Computed density and volume per atom of crystals of space group P-4m2

For 10 crystals of space group P-4m2, the density and volume per atom were computed with MACE using MACE-MPA-0. The values are collected in the table below. The mean atomic mass is not a calculated result. It follows directly from the chemical formula.

| crystal | density (g/cm³) | mean atomic mass (u) | volume per atom (Å³) |
|---|---|---|---|
| Eu3LuCd2Hg2 | 9.07 | 157 | 28.754 |
| La2CuRuSb4 | 7.60 | 116 | 25.392 |
| Hf2CoPt3Si4 | 12.21 | 111 | 15.138 |
| CdFeTe2 | 5.43 | 106 | 32.371 |
| VCoNi3Pd3 | 9.68 | 76 | 12.981 |
| SiGe7 | 4.86 | 67 | 22.908 |
| Hf3VO8 | 9.08 | 60 | 10.884 |
| FeCo4Ni3 | 8.76 | 58 | 11.084 |
| MnFe2Co2Ni7 | 8.53 | 58 | 11.283 |
| Ti2MnAl2FeNi2 | 6.32 | 47 | 12.412 |

No crystal in the table exceeds CdFeTe2 in volume per atom (32.371 Å³), and none falls below Hf3VO8 (10.884 Å³). Crystals with a larger volume per atom tend to have a higher mean atomic mass as well. Counter to this trend, the volume per atom of Ti2MnAl2FeNi2 (12.412 Å³) is larger than that of Hf3VO8 (10.884 Å³), and yet the mean atomic mass of Ti2MnAl2FeNi2 (47 u) is lower than that of Hf3VO8 (60 u). Averaged over the 4 crystals that contain nickel, the volume per atom is 11.940 Å³, whereas the others average 22.575 Å³.

Calculations of this kind do not show whether all of these crystals can be made. Some of them exist only on paper.